Here we gather the calculated distance to the site's neighbours and change in volume per atom of 13 point defects in crystals that contain germanium. Every value was obtained with SevenNet-0 using SevenNet.

```
crystal     crystal structure                                                               defect  mean distance to neighbours (Å)  change in volume (%)
SiGe2Sn                 P-4m2                                                              12.5% B                            2.151                −2.459
MgGe2O5                    Pc                                            N-doped, cell of 32 atoms                            1.868                 1.145
CoGe                    P2_13                                           Fe-doped, cell of 32 atoms                            2.665                −0.120
Ti2SiGe                  Pmmm  Ga-doped, −1.2% biaxial strain in the (100) plane, cell of 32 atoms                            2.812                 0.591
HfGeSe                 P4/nmm                                           Br-doped, cell of 48 atoms                            2.942                 0.559
Ti3MoSi3Ge               Pmm2                    16.7% Ga, −2.4% biaxial strain in the (001) plane                            2.745                 0.831
SiGe5Sn2                 P3m1                                                                20% P                            2.562                −2.002
Si5Ge3                    R3m                                            P-doped, cell of 32 atoms                            2.368                −0.300
Ge                    diamond                                                             6.25% As                            2.534                 0.744
NiPtSiGe                   Pm                                           Ga-doped, cell of 32 atoms                            2.724                 0.702
Ge2SiN4                 I-42d                                           In-doped, cell of 28 atoms                            2.108                 4.943
Hf2NiPtGe2              P-4m2                                           Cu-doped, cell of 24 atoms                            2.572                 0.480
SiGe2C                    R3m                                           Sb-doped, cell of 28 atoms                            2.239                 2.010
```

Of all the crystals in the table, Br-doped HfGeSe has the largest distance to the site's neighbours, at 2.942 Å, whereas N-doped MgGe2O5 has the smallest distance to the site's neighbours, at 1.868 Å. No clear trend emerges when the distance to the site's neighbours is set against the change in volume per atom for the crystals listed here.